We consider 9 crystals that contain nitrogen. Their net spin moment per atom and formation energy were computed in Quantum ESPRESSO at the PBE level and are listed below. The column for mean atomic mass is taken from the formula alone, not from the calculations.

```
crystal	structure	net moment per atom (μB)	formation energy (eV/atom)	mean atomic mass (u)
Mn6Cd2CN	P4/mmm	1.826	-0.0280	58.0
Fe3CoN	R3m	1.427	0.2473	48.1
MnIr3N	Pm-3m	0.953	0.4881	129.1
VCoN2	R-3m	0.418	-0.2611	34.5
Zr2VN3	I4/mmm	0.261	-1.4402	45.9
CrWCN	R3m	0.255	-0.0903	65.5
Ti4CrWN6	C2/m	0.191	-1.2380	42.6
TaCr5N6	Cm	0.165	-0.5738	43.7
Nb3Mo3CN5	P3m1	0.037	-0.4818	54.1
```

The net spin moment per atom spans a range from 0.037 μB for Nb3Mo3CN5 to 1.826 μB for Mn6Cd2CN. A trend is visible. Crystals with a higher formation energy mostly show a larger net spin moment per atom. Nb3Mo3CN5 is an exception. Its formation energy is higher than that of Zr2VN3 (-0.4818 eV/atom against -1.4402 eV/atom). Yet its net spin moment per atom, 0.037 μB, is smaller than that of Zr2VN3, 0.261 μB. Of the crystals listed, 3 contain chromium. Their mean net spin moment per atom is 0.204 μB. The mean for the remainder is 0.820 μB.